# Electron affinity, surface energy, mean nearest-neighbour distance and band gap of films with (010) faces that contain phosphorus

Calculated electron affinity, surface energy, mean nearest-neighbour distance and band gap for 8 films with (010) faces that contain phosphorus. Method: PBE. Code: VASP.

```json
[
  {"crystal": "AlGa3As2P2(010)", "crystal structure": "Cm", "film": "4.0 Å", "electron affinity (eV)": 3.673, "surface energy (J/m²)": 0.523, "mean nearest-neighbour distance (Å)": 2.347, "band gap (eV)": 1.83},
  {"crystal": "Al4GaAsP4(010)", "crystal structure": "Cm", "film": "5.9 Å", "electron affinity (eV)": 5.072, "surface energy (J/m²)": 0.875, "mean nearest-neighbour distance (Å)": 2.367, "band gap (eV)": 0.44},
  {"crystal": "Al4AsP3(010)", "crystal structure": "Cm", "film": "5.9 Å", "electron affinity (eV)": 5.112, "surface energy (J/m²)": 0.890, "mean nearest-neighbour distance (Å)": 2.368, "band gap (eV)": 0.40},
  {"crystal": "Al4SbAsP2(010)", "crystal structure": "Cm", "film": "10.1 Å", "electron affinity (eV)": 4.517, "surface energy (J/m²)": 0.640, "mean nearest-neighbour distance (Å)": 2.412, "band gap (eV)": 0.70},
  {"crystal": "AlGa2As2P(010)", "crystal structure": "Imm2", "film": "18.0 Å", "electron affinity (eV)": 4.155, "surface energy (J/m²)": 0.552, "mean nearest-neighbour distance (Å)": 2.417, "band gap (eV)": 0.97},
  {"crystal": "AlGaTlP3(010)", "crystal structure": "Imm2", "film": "6.0 Å", "electron affinity (eV)": 4.760, "surface energy (J/m²)": 0.689, "mean nearest-neighbour distance (Å)": 2.422, "band gap (eV)": 0.39},
  {"crystal": "Ga6As5P(010)", "crystal structure": "Cm", "film": "18.2 Å", "electron affinity (eV)": 4.109, "surface energy (J/m²)": 0.580, "mean nearest-neighbour distance (Å)": 2.439, "band gap (eV)": 0.81},
  {"crystal": "Al6SbAs4P(010)", "crystal structure": "Cm", "film": "12.3 Å", "electron affinity (eV)": 4.299, "surface energy (J/m²)": 0.711, "mean nearest-neighbour distance (Å)": 2.451, "band gap (eV)": 0.87}
]
```

Electron affinity runs from 3.673 eV for AlGa3As2P2(010) up to 5.112 eV for Al4AsP3(010). Crystals with a larger electron affinity mostly have a higher surface energy too. Not without exceptions. Not all pairs follow. For Al4SbAsP2(010), electron affinity is 4.517 eV and surface energy is 0.640 J/m². For Al6SbAs4P(010), electron affinity is 4.299 eV and surface energy is 0.711 J/m². So the larger electron affinity comes with the lower surface energy here.